The table below lists the surface energy and mean nearest-neighbour distance of 10 films that contain niobium, calculated with MACE-MPA-0 in MACE 0.3.16.

```
crystal,crystal structure,film,surface energy (J/m²),mean nearest-neighbour distance (Å)
TaNbO5(010),P2_1/m,3.9 Å,0.6,1.87
ZrNbZn2(010),Amm2,9.5 Å,1.5,2.64
TiNbO4(010),Cmmm,10.2 Å,0.5,1.96
NbSi2(0001),P6_422,8.8 Å,1.9,2.59
TaNbP2(010),Pmm2,8.3 Å,2.4,2.48
NbN(11-20),WC type,10.2 Å,2.4,2.17
Nb2MoCN2(11-20),P-6m2,8.9 Å,2.2,2.12
TaNbAg2O6(11-20),R-3,5.5 Å,0.4,1.94
Nb2CO(10-10),R-3m,5.5 Å,2.0,2.10
NbWMo(010),Fmm2,11.3 Å,2.8,2.74
```

The data suggest that the surface energy is generally higher in crystals whose mean nearest-neighbour distance is larger. An exception is ZrNbZn2(010): its mean nearest-neighbour distance (2.64 Å) is larger than that of NbN(11-20) (2.17 Å), yet its surface energy (1.5 J/m²) is lower than that of NbN(11-20) (2.4 J/m²).